Calculations with PBEsol, performed in GPAW, provide the mean nearest-neighbour distance and density of states near the Fermi level of the 11 films with (100) faces gathered in the following table.

```
crystal          crystal structure                     film  mean nearest-neighbour distance (Å)  DOS within 0.2 eV of the Fermi level (states/eV per atom)
LiMnAs(100)                 P4/nmm                    9.6 Å                                 2.40                                                        0.5
Cu3Se2(100)                P-42_1m                   12.5 Å                                 2.36                                                        0.7
Zr2TaGe2(100)               P4/mbm                   10.4 Å                                 2.66                                                        0.8
Fe3Co(100)                    Pmma                    5.9 Å                                 2.41                                                        0.9
Ta2NbC3(100)                  C2/m                   20.0 Å                                 2.18                                                        0.3
CuSe2(100)                    Pnnm                    9.9 Å                                 2.38                                                        0.6
Al2CuAu(100)                P2_1/m                    6.2 Å                                 2.50                                                        0.3
BaMg2Ge2(100)               I4/mmm                    4.6 Å                                 2.73                                                        0.3
Li2Al10Cd3(100)                  –   7 Å, Li at the surface                                 2.81                                                        0.4
GaNi2As(100)                Pmn2_1                    3.4 Å                                 2.33                                                        0.8
Ta3Ga2(100)                      –  10 Å, Ga at the surface                                 2.60                                                        0.7
```

Within this table, the density of states near the Fermi level and the mean nearest-neighbour distance show no clear relation to each other. Of all entries, Li2Al10Cd3(100) shows the largest mean nearest-neighbour distance and Ta2NbC3(100) the smallest.